## A table of band gaps for crystals of space group I4/m

The table below lists the band gaps of 8 crystals of space group I4/m, calculated with WC in FLEUR. The crystal structures were relaxed beforehand with another method, PBE. Mean atomic masses were taken from the formulas, not from the calculations.

```json
[
  {"crystal": "Sr2ZrTiO6", "mean atomic mass (u)": 41.0, "band gap (eV)": 2.584},
  {"crystal": "Sr2ZrSnO6", "mean atomic mass (u)": 48.1, "band gap (eV)": 3.784},
  {"crystal": "Sr2HfTiO6", "mean atomic mass (u)": 49.8, "band gap (eV)": 2.634},
  {"crystal": "Sr2HfSnO6", "mean atomic mass (u)": 56.8, "band gap (eV)": 3.759},
  {"crystal": "Ni4Mo", "mean atomic mass (u)": 66.1, "band gap (eV)": 0.000},
  {"crystal": "HfTiPb2O6", "mean atomic mass (u)": 73.7, "band gap (eV)": 2.188},
  {"crystal": "W4Mo", "mean atomic mass (u)": 166.3, "band gap (eV)": 0.000},
  {"crystal": "AgW4", "mean atomic mass (u)": 168.6, "band gap (eV)": 0.000}
]
```

Mean band gap: 2.990 eV for the 5 crystals that contain oxygen, 0.000 eV for all others. In most cases a crystal with a higher mean atomic mass than another has a smaller band gap. An exception is Sr2HfSnO6: its mean atomic mass is higher than that of Sr2ZrTiO6 (56.8 u against 41.0 u), yet its band gap is larger (3.759 eV against 2.584 eV). Band gaps from WC usually fall short of measured values.